## Crystals that contain platinum: volume per atom and maximum zone-centre phonon frequency without LO shift

The table lists volume per atom and maximum zone-centre phonon frequency without LO shift for 9 crystals that contain platinum. All values were calculated at the EAM level with LAMMPS.

| crystal | volume per atom (Å³) | max. phonon at Γ, no LO shift (cm⁻¹) |
|---|---|---|
| Fe2NiPdPt2 (Cm) | 12.841 | 251 |
| AlCoNiPt (Pmm2) | 13.075 | 296 |
| Pd2Pt7 (P-31m) | 14.918 | 185 |
| Co2Cu4Pt (R3m) | 12.033 | 282 |
| Ni2PdPt (P2/m) | 12.831 | 272 |
| CoNi2Pt (P4mm) | 11.745 | 295 |
| PdPt3 (Cu3Au type) | 14.909 | 182 |
| AlNi2Cu4Pt (R-3m) | 12.292 | 309 |
| FeCo3Ni3Pt (P4mm) | 11.339 | 306 |

Crystals with a higher maximum zone-centre phonon frequency without LO shift mostly have a smaller volume per atom. AlCoNiPt and Co2Cu4Pt go against this tendency. AlCoNiPt has the higher maximum zone-centre phonon frequency without LO shift (296 cm⁻¹ against 282 cm⁻¹), but its volume per atom is larger (13.075 Å³ against 12.033 Å³). Pd2Pt7 has the largest volume per atom here (14.918 Å³). FeCo3Ni3Pt has the smallest (11.339 Å³).